Calculated formation energy and band gap for crystals that contain scandium

The table lists formation energy and band gap for 13 crystals that contain scandium, calculated at the r2SCAN level with VASP 6.6.1.

| crystal | structure | formation energy (eV/atom) | band gap (eV) |
|---|---|---|---|
| ScZrAg5Hg | Amm2 | -0.10 | 0.000 |
| Sc3HfCu8 | R3m | -0.17 | 0.000 |
| ScZrAgHg5 | Amm2 | -0.18 | 0.000 |
| ScGeBiTe4 | Cmme | -0.48 | 0.000 |
| ScZrAl6 | Fm-3m | -0.50 | 0.000 |
| ScGaIn2N4 | R-3m | -0.53 | 1.665 |
| Sc3Ga3In2N8 | Pm | -0.94 | 1.688 |
| YScAl2N4 | P4/mmm | -1.42 | 0.869 |
| YSc2InN4 | Pmm2 | -1.55 | 1.173 |
| ScCuF4 | R-3m | -3.08 | 1.065 |
| KScTi2O6 | Pmm2 | -3.27 | 3.391 |
| Y3Sc3Ta2O14 | C2 | -3.67 | 3.998 |
| YScO3 | I4/mcm | -3.70 | 3.438 |

The formation energies span -3.70 eV/atom (YScO3) to -0.10 eV/atom (ScZrAg5Hg). A higher formation energy generally goes with a smaller band gap across these crystals. Sc3Ga3In2N8 and ScCuF4 go against this tendency: Sc3Ga3In2N8 has the higher formation energy (-0.94 eV/atom against -3.08 eV/atom), yet its band gap is larger (1.688 eV against 1.065 eV). ScGaIn2N4 and YScAl2N4 likewise break the trend. The formation energy of ScGaIn2N4 is higher, at -0.53 eV/atom compared with -1.42 eV/atom, whereas its band gap is larger: 1.665 eV against 0.869 eV for YScAl2N4. For the 3 crystals that contain oxygen, the mean formation energy comes to -3.55 eV/atom, while the other crystals give -0.90 eV/atom.